The table below lists the extinction coefficient at 193 nm and median optical transition energy of 6 crystals that contain selenium. All values were calculated with r2SCAN (shifted to the B3LYP gap) in VASP 6.6.1. A word of caution: calculations like these cannot show whether all of these crystals can be made, and a few of them exist only on paper.

| crystal | structure | extinction coefficient at 193 nm | median optical transition energy (eV) |
|---|---|---|---|
| In4Cu4Se5S3 | Imm2 | 1.6 | 5.6 |
| In4Cu4Se7S | Imm2 | 1.7 | 5.4 |
| CuBSe2 | I-42d | 1.7 | 6.5 |
| CuBSeS | P-4 | 1.9 | 7.1 |
| In4Cu4SeS7 | Imm2 | 1.5 | 6.2 |
| CuBSeS | I2_12_12_1 | 2.0 | 7.1 |

The extinction coefficient at 193 nm ranges from 1.5 for In4Cu4SeS7 to 2.0 for CuBSeS (I2_12_12_1). Crystals with a higher median optical transition energy mostly have a higher extinction coefficient at 193 nm as well, though this is a tendency and not a strict rule. In4Cu4SeS7 and In4Cu4Se7S go against this trend. In4Cu4SeS7 has the higher median optical transition energy of the two (6.2 eV against 5.4 eV), yet its extinction coefficient at 193 nm (1.5) is lower than that of In4Cu4Se7S (1.7). Averaged over the 3 crystals that contain indium, the extinction coefficient at 193 nm is 1.6. For the remaining crystals the mean is 1.9.